# Computed formation energy, density and mean nearest-neighbour distance for crystals that contain niobium

Values for formation energy, density and mean nearest-neighbour distance of 16 crystals that contain niobium come from PBE calculations run in VASP 6.6.1. Mean atomic mass comes straight from the formula, not from the calculations.

\begin{tabular}{lrrrr}
\hline
crystal & formation energy (eV/atom) & density (g/cm³) & mean nearest-neighbour distance (Å) & mean atomic mass (u) \\
\hline
Ti5NbN6 (P-3m1) & -1.62 & 5.88 & 2.131 & 35 \\
Nb3CrN4 (R-3m) & -0.85 & 7.79 & 2.159 & 48 \\
Nb3W3C5 (Cm) & -0.29 & 11.43 & 2.120 & 81 \\
Zr2NbN3 (C2/c) & -1.51 & 7.52 & 2.251 & 53 \\
CsLiNb2O6 (R3) & -2.57 & 3.96 & 2.021 & 42 \\
NbAlTe2 (P-3m1) & -0.09 & 6.47 & 2.900 & 94 \\
LiTaNbAgO6 (R3) & -2.29 & 6.72 & 1.980 & 48 \\
NaLiTaNbSe6 (R3) & -0.73 & 5.41 & 2.520 & 78 \\
SrLi2Nb2O7 (I4/mmm) & -2.72 & 4.57 & 2.045 & 33 \\
Ta2NbWO8 (C2/m) & -2.38 & 8.96 & 2.019 & 64 \\
TaNb3C4 (Cmmm) & -0.63 & 9.36 & 2.236 & 63 \\
NbCo2MoSi2 (Pmn2\_1) & -0.62 & 7.73 & 2.377 & 60 \\
ZrTiNb2O8 (I-42m) & -2.79 & 5.75 & 1.968 & 38 \\
NbMoAs2 (P2\_1/m) & -0.42 & 8.14 & 2.555 & 85 \\
NbAs (WC type) & -0.68 & 7.87 & 2.637 & 84 \\
HfNbO4 (C2/m) & -3.00 & 6.61 & 1.975 & 56 \\
\hline
\end{tabular}

NbAlTe2 tops the table in mean nearest-neighbour distance with 2.900 Å, while ZrTiNb2O8 sits at the bottom with 1.968 Å. Where the mean nearest-neighbour distance is larger, the formation energy is mostly higher as well.

NaLiTaNbSe6 breaks the pattern relative to Nb3W3C5, with a larger mean nearest-neighbour distance (2.520 Å vs 2.120 Å) but a lower formation energy (-0.73 eV/atom vs -0.29 eV/atom). The mean nearest-neighbour distance of Ti5NbN6 and Nb3W3C5 is nearly the same, 2.131 Å vs 2.120 Å, while the formation energy is -1.62 eV/atom vs -0.29 eV/atom.